Below are 14 crystals that contain nitrogen with their volume per atom and elastic constant C33. All values come from PET-OMat-S calculations run in UPET.

| crystal | volume per atom (Å³) | C33 (GPa) |
|---|---|---|
| TaNbV2CN3 (P4mm) | 10.09 | 454 |
| Hf2Ti2VN5 (I4mm) | 10.45 | 485 |
| Zr2W3N5 (R-3m) | 10.99 | 384 |
| B4As2PN (R3m) | 11.48 | 401 |
| Si2PbN4 (I-42d) | 12.07 | 191 |
| TiWN (I4_1md) | 12.32 | 285 |
| Si3Sn3N8 (R3) | 12.46 | 383 |
| Ti4AlCoN2 (P-6m2) | 12.48 | 286 |
| Mg2BiSbN4 (I-4m2) | 12.74 | 201 |
| SrGaNO2 (P4/mmm) | 12.88 | 240 |
| Al3CoN (R3m) | 12.98 | 247 |
| SrZrN2 (R-3m) | 14.74 | 306 |
| Ga4SbN3 (P6_3mc) | 15.56 | 215 |
| In4As2PN (R3m) | 25.24 | 118 |

There is a general tendency for the elastic constant C33 to be lower in crystals where the volume per atom is larger. An exception appears with SrZrN2, whose volume per atom of 14.74 Å³ exceeds that of Si2PbN4 (12.07 Å³). Its elastic constant C33, 306 GPa, is nevertheless higher than that of Si2PbN4, 191 GPa. The elastic constant C33 is highest for Hf2Ti2VN5 and lowest for In4As2PN, with values of 485 GPa and 118 GPa.